**Mean nearest-neighbour distance and minimum direct gap of crystals that contain gold**

All values in the table are calculated results: the mean nearest-neighbour distance and minimum direct gap of 9 crystals that contain gold, obtained with PBEsol in VASP 6.6.1.

| crystal | structure | mean nearest-neighbour distance (Å) | minimum direct gap (eV) |
|---|---|---|---|
| CsAu | CsCl type | 3.608 | 1.308 |
| Sr2AuSb | Heusler | 3.366 | 0.667 |
| Ba2AuP | Heusler | 3.348 | 0.787 |
| Tl2Au2SnS4 | Ibam | 2.530 | 1.136 |
| ZrCdAu6Se6 | R3 | 2.516 | 0.625 |
| AlAuTeS | I2_12_12_1 | 2.434 | 0.236 |
| InAu2BiO4 | P-3m1 | 2.083 | 1.206 |
| LaInAu2O4 | C2/m | 2.068 | 1.406 |
| AgAu7O4 | P2/m | 2.055 | 0.721 |

LaInAu2O4 comes out with the largest minimum direct gap in the table, 1.406 eV, while AlAuTeS has the smallest, 0.236 eV. Comparing the minimum direct gap with the mean nearest-neighbour distance does not show a clear pattern for these crystals.